**Band gaps of crystals that contain tellurium**

We now look at 19 crystals that contain tellurium. Their band gaps, as given below, come from HSEsol calculations carried out in VASP. All structures had first been relaxed with PBE, and the calculations were then done on those structures. The mean atomic mass is not a calculated result. It follows directly from the chemical formula.

```
crystal              mean atomic mass (u)  band gap (eV)
K2Te (antifluorite)                  68.6          2.827
KNa3Te2 (P-4m2)                      60.5          2.651
WMoTeO9 (P3m1)                       45.9          2.352
SrLi3AlTe4 (P-43m)                   71.8          2.154
Zn6Te2SeS3 (P31m)                    68.6          1.542
LiInTe2 (P-4m2)                      94.2          1.436
Li4SiGeTe6 (Cm)                      74.5          1.370
Y2Te2Se (P-6m2)                     102.4          1.294
Zn2TeSe (P3m1)                       84.3          1.262
TiCdCu2Te4 (I-42m)                   99.7          1.075
RuTe2 (Pnnm)                        118.8          1.028
CaHfTeO2 (I4mm)                      75.6          0.577
Sb4Te4SeS (Pm)                      110.8          0.571
Sb2Te2Se (P2_1/m)                   115.5          0.539
HgSnPb4Te6 (P-3m1)                  159.5          0.422
Ge2BiSbTe4Se (Cm)                   118.4          0.245
CdTe (rock salt)                    120.0          0.000
AgTe (wurtzite)                     117.7          0.000
PtTe (NiAs type)                    161.3          0.000
```

For the 3 crystals that contain antimony, the mean band gap comes to 0.452 eV. The remaining crystals average 1.249 eV. There is a general tendency for the mean atomic mass to be lower in crystals whose band gap is larger. Compare Y2Te2Se with CaHfTeO2. Although the band gap of Y2Te2Se (1.294 eV) is larger than that of CaHfTeO2 (0.577 eV), the mean atomic mass of Y2Te2Se (102.4 u) is higher than that of CaHfTeO2 (75.6 u).